## Worked example with crystals of space group R3m that contain carbon: elastic constant C13, transverse speed of sound, formation energy and volume per atom

The table below lists the elastic constant C13, transverse speed of sound, formation energy and volume per atom of 12 crystals of space group R3m that contain carbon, all calculated with PET-OMAD-S in UPET 0.3.1.

| crystal | C13 (GPa) | transverse speed of sound (km/s) | formation energy (eV/atom) | volume per atom (Å³) |
|---|---|---|---|---|
| HfTaC | 98 | 1.656 | −0.638 | 14.796 |
| Zr2Ta3Si2C3 | 142 | 2.526 | −0.678 | 13.942 |
| ZrNbSiC | 120 | 3.030 | −0.680 | 14.764 |
| HfVWC2 | 154 | 3.163 | −0.469 | 11.792 |
| TaVMoC2 | 188 | 3.244 | −0.467 | 11.246 |
| TaAlSiC | 96 | 3.255 | −0.229 | 13.005 |
| TaSiC2 | 129 | 3.342 | 0.065 | 12.198 |
| ZrSiC2 | 102 | 3.482 | 0.045 | 13.217 |
| Zr3CN | 86 | 3.535 | −1.222 | 14.744 |
| MoSiC2 | 149 | 3.937 | 0.253 | 11.429 |
| Hf2Ti2CN3 | 161 | 4.054 | −1.711 | 10.560 |
| Hf2Ti2C3N | 132 | 4.283 | −1.219 | 10.924 |

As a general pattern, the volume per atom tends to be smaller where the elastic constant C13 is higher. Some crystals may not follow it. Not every pair follows it. Compare ZrNbSiC and TaAlSiC: the elastic constant C13 of ZrNbSiC is 120 GPa, that of TaAlSiC is 96 GPa, but for the volume per atom we find 14.764 Å³ for ZrNbSiC and 13.005 Å³ for TaAlSiC, so the volume per atom of ZrNbSiC is larger. Looking down the column, TaVMoC2 has the highest elastic constant C13 in the table (188 GPa), while Zr3CN has the lowest (86 GPa).